Collected here are the bulk modulus, density and formation energy of 8 crystals of two elements. None of the values is taken from experiment, since each was obtained in a PET-OMAD-S calculation with UPET.

| crystal | bulk modulus (GPa) | density (g/cm³) | formation energy (eV/atom) |
|---|---|---|---|
| ZrS2 (P2_1/c) | 60.2 | 4.34 | −1.5713 |
| CdS (NiAs type) | 77.8 | 5.99 | −0.5015 |
| NaBi (P4/mmm) | 30.1 | 6.93 | −0.3161 |
| WC (WC type) | 369.0 | 15.76 | −0.2364 |
| CdPt3 (Cu3Au type) | 195.8 | 18.42 | −0.1733 |
| NbMo3 (Fm-3m) | 233.5 | 10.01 | −0.0783 |
| Nb3V (Fm-3m) | 148.3 | 8.32 | 0.0468 |
| Sn3N4 (P6_3) | 109.7 | 5.90 | 0.1991 |

The bulk modulus spans a range from 30.1 GPa for NaBi up to 369.0 GPa for WC. A general tendency emerges from the data, in that a higher density is usually found in crystals with a higher bulk modulus. One pair that departs from this trend is Sn3N4 and NaBi. Although the bulk modulus of Sn3N4 is higher (109.7 GPa compared with 30.1 GPa), its density of 5.90 g/cm³ is lower than the 6.93 g/cm³ found for NaBi.